Band gaps of crystals that contain phosphorus

Here you will find calculated values of the band gaps for 9 crystals that contain phosphorus. The calculations were done with r2SCAN+D3(BJ) in the unnamed code. The geometries were not relaxed with the method used for the values here, but with r2SCAN. The mean atomic mass in the table is not a result of the calculations. It follows directly from the chemical formula.

```json
[
  {"crystal": "In5Sb2P3", "structure": "R3m", "band gap (eV)": 0.000, "mean atomic mass (u)": 91},
  {"crystal": "Ga3In3Sb2As2P2", "structure": "Pmn2_1", "band gap (eV)": 0.226, "mean atomic mass (u)": 84},
  {"crystal": "In3AsP2", "structure": "P3m1", "band gap (eV)": 0.611, "mean atomic mass (u)": 80},
  {"crystal": "Ga2In4As3P3", "structure": "Cm", "band gap (eV)": 0.634, "mean atomic mass (u)": 76},
  {"crystal": "In5AsP2N2", "structure": "Cm", "band gap (eV)": 0.000, "mean atomic mass (u)": 74},
  {"crystal": "In5P3N2", "structure": "R3m", "band gap (eV)": 0.000, "mean atomic mass (u)": 70},
  {"crystal": "AlGa3P2N2", "structure": "Cm", "band gap (eV)": 0.717, "mean atomic mass (u)": 41},
  {"crystal": "Al6As3P2N", "structure": "Cm", "band gap (eV)": 0.741, "mean atomic mass (u)": 39},
  {"crystal": "MgSiP2", "structure": "I-42d", "band gap (eV)": 1.617, "mean atomic mass (u)": 29}
]
```

Among the crystals, 6 contain indium. Their mean band gap is 0.245 eV, compared with 1.025 eV for the others. Crystals with a larger band gap mostly have a lower mean atomic mass, though not in every case. Not every pair follows the trend. In3AsP2, whose band gap is larger than that of In5P3N2 (0.611 eV versus 0.000 eV), has a mean atomic mass of 80 u, which is higher than the 70 u found for In5P3N2.